## Crystals that contain copper: elastic constant C12, density and mean nearest-neighbour distance

We consider 8 crystals that contain copper. Their elastic constant C12, density and mean nearest-neighbour distance, given in the table, are results of PET-OMat-S calculations carried out in UPET. The mean atomic mass is given for reference. It is determined by the formula rather than by the calculations.

```
crystal     structure  mean atomic mass (u)  C12 (GPa)  density (g/cm³)  mean nearest-neighbour distance (Å)
GaCoCuRu         P4mm                  73.3      158.9             9.66                               2.5161
Cu5Pt            R-3m                  85.5      103.1             9.32                               2.4112
FeCu           P4/mmm                  59.7       60.3             8.39                               2.4811
CuAu3Sn4        P-3m1                 141.2       58.5            10.31                               2.7611
Ti4AlCuSe8      F-43m                  65.3       54.5             5.01                               2.4298
ScZn2CuSe4      I-42m                  69.4       47.9             4.76                               2.4780
CuSn4          I4/mmm                 107.7       26.3             7.31                               3.0223
NaCuHgTe2       P-4m2                 108.5       19.8             6.11                               2.8638
```

Among these crystals, GaCoCuRu has the highest elastic constant C12 and NaCuHgTe2 the lowest. On the whole, crystals with a higher density also have a higher elastic constant C12. Consider, as a counterexample, CuAu3Sn4 and Cu5Pt. The density is 10.31 g/cm³ for CuAu3Sn4 and 9.32 g/cm³ for Cu5Pt, whereas the elastic constant C12 is 58.5 GPa and 103.1 GPa, so the elastic constant C12 of CuAu3Sn4 is lower despite its higher density.